# Data on crystals of three elements: density and minimum optical phonon frequency

This table gives density and minimum optical phonon frequency for 10 crystals of three elements. They were computed in the unnamed code at the r2SCAN level.

```json
[
  {"crystal": "Hg6SeS5 (P3m1)", "density (g/cm³)": 7.5, "min. optical phonon at Γ (cm⁻¹)": 15.4},
  {"crystal": "CaLiBi (P4/nmm)", "density (g/cm³)": 5.3, "min. optical phonon at Γ (cm⁻¹)": 59.5},
  {"crystal": "Hg4Se3S (P3m1)", "density (g/cm³)": 7.8, "min. optical phonon at Γ (cm⁻¹)": 18.0},
  {"crystal": "TaAlW (P-6m2)", "density (g/cm³)": 12.9, "min. optical phonon at Γ (cm⁻¹)": -184.6},
  {"crystal": "Cd2SeS (P3m1)", "density (g/cm³)": 5.1, "min. optical phonon at Γ (cm⁻¹)": 37.7},
  {"crystal": "GaIn3Sb4 (R3m)", "density (g/cm³)": 5.6, "min. optical phonon at Γ (cm⁻¹)": 30.1},
  {"crystal": "LaScGe (I4/mmm)", "density (g/cm³)": 5.5, "min. optical phonon at Γ (cm⁻¹)": 76.0},
  {"crystal": "RbTaO3 (Amm2)", "density (g/cm³)": 7.9, "min. optical phonon at Γ (cm⁻¹)": 40.9},
  {"crystal": "Al3InSe4 (Pm-3m)", "density (g/cm³)": 4.9, "min. optical phonon at Γ (cm⁻¹)": 42.1},
  {"crystal": "ThLi2N2 (P-3)", "density (g/cm³)": 7.0, "min. optical phonon at Γ (cm⁻¹)": 24.6}
]
```

The highest minimum optical phonon frequency in the table belongs to LaScGe, at 76.0 cm⁻¹, and the lowest to TaAlW, at -184.6 cm⁻¹. Crystals with a higher density mostly have a lower minimum optical phonon frequency.

The tendency does not hold for RbTaO3 and ThLi2N2. Although the density of RbTaO3, 7.9 g/cm³, is higher than that of ThLi2N2, 7.0 g/cm³, its minimum optical phonon frequency of 40.9 cm⁻¹ is higher than the 24.6 cm⁻¹ of ThLi2N2. LaScGe and Cd2SeS also break the tendency: LaScGe has the higher density (5.5 g/cm³ against 5.1 g/cm³), yet its minimum optical phonon frequency is higher (76.0 cm⁻¹ against 37.7 cm⁻¹). Where the table gives a negative frequency, the mode is imaginary, and the structure in this form is therefore not stable.